Using MACE-MPA-0+D3(BJ) in MACE, we calculated the longitudinal speed of sound and transverse speed of sound of 10 crystals that contain scandium, and the results are listed below.

| crystal | structure | longitudinal speed of sound (km/s) | transverse speed of sound (km/s) |
|---|---|---|---|
| ScAlGaInO6 | Cm | 6.038 | 2.8 |
| ScInCu2O4 | P312 | 5.701 | 2.5 |
| Sc4AlN5 | R-3m | 10.098 | 6.1 |
| ScZnAlO4 | R3m | 6.764 | 2.5 |
| YSc2InO6 | R3 | 7.067 | 3.7 |
| Sc2TaNbO8 | Cm | 6.795 | 3.3 |
| Sc5InN6 | C2/m | 8.887 | 5.4 |
| ScAlO3 | P6_3/mmc | 9.411 | 5.2 |
| Ca2ScNbO6 | Pmm2 | 6.637 | 3.5 |
| Sc3Al2Ga2InO12 | R3 | 7.619 | 4.2 |

There is a general tendency for the longitudinal speed of sound to be higher in crystals whose transverse speed of sound is higher. Exceptions exist. For ScAlGaInO6, the transverse speed of sound is 2.8 km/s and the longitudinal speed of sound 6.038 km/s, for ScZnAlO4 they are 2.5 km/s and 6.764 km/s, so the transverse speed of sound of ScAlGaInO6 is higher while its longitudinal speed of sound is lower.